The values of change in volume per atom, distance to the site's neighbours and substitution energy shown here for 20 point defects in crystals that contain hafnium come from r2SCAN+D3(BJ) calculations carried out in the unnamed code.

```
crystal      crystal structure                      defect  change in volume (%)  mean distance to neighbours (Å)  substitution energy (eV)
HfTa2C3                 I4/mmm   P-doped, cell of 30 atoms                 2.931                             2.41                     1.980
HfC                  rock salt   S-doped, cell of 54 atoms                 1.394                             2.46                    −1.013
ZrHfTe2Se2                P3m1   I-doped, cell of 24 atoms                 1.354                             2.97                     0.634
ZrHf3Nb4N8               P-6m2   B-doped, cell of 32 atoms                 0.959                             2.24                     2.187
Zr2Hf3Se10               P-3m1  Te-doped, cell of 45 atoms                 0.900                             2.87                     0.909
Zr2Hf2NbN5                 R3m   O-doped, cell of 40 atoms                 0.237                             2.36                    −1.364
HfS3                    P2_1/m  Zr-doped, cell of 48 atoms                 0.207                             2.64                    −0.190
HfSn3SeS7                  R3m  Sb-doped, cell of 48 atoms                 0.114                             2.62                     0.950
HfSn3S8                     Cm  Sb-doped, cell of 24 atoms                 0.111                             2.61                     1.136
Zr2Hf3Se7S3               P3m1  Cl-doped, cell of 45 atoms                −0.143                             2.72                     0.165
Hf5NbC6                  P-3m1   W-doped, cell of 48 atoms                −0.426                             2.23                     1.561
HfTe2                CdI2 type  Br-doped, cell of 27 atoms                −0.546                             2.84                    −0.735
HfSe2                CdI2 type   S-doped, cell of 27 atoms                −0.561                             2.54                    −0.495
Hf2SeS3                   P3m1  In-doped, cell of 24 atoms                −0.777                             2.61                     4.715
HfSnS4                   P-3m1  In-doped, cell of 24 atoms                −0.925                             2.60                     0.725
ZrHf2Se4S2                  Cm  As-doped, cell of 27 atoms                −1.340                             2.65                     2.724
HfPtTe2Se2                P3m1  Bi-doped, cell of 24 atoms                −1.397                             2.72                     0.589
Hf2PtS6                  P-3m1   P-doped, cell of 36 atoms                −1.625                             2.54                     2.978
ZrHfC                   Pmn2_1   W-doped, cell of 24 atoms                −1.946                             2.14                     0.896
Hf2SnSe3S3                P3m1  Al-doped, cell of 36 atoms                −3.047                             2.47                    −0.557
```

The substitution energy ranges from −1.364 eV for O-doped Zr2Hf2NbN5 up to 4.715 eV for In-doped Hf2SeS3. Knowing the substitution energy of a crystal in this table tells one little about its change in volume per atom. The substitution energy of Te-doped Zr2Hf3Se10 and of W-doped ZrHfC is nearly identical, at 0.909 eV and 0.896 eV, yet the change in volume per atom is 0.900 % for Te-doped Zr2Hf3Se10 and −1.946 % for W-doped ZrHfC. Defect energies here are for neutral defects, with atoms exchanged with the pure elements.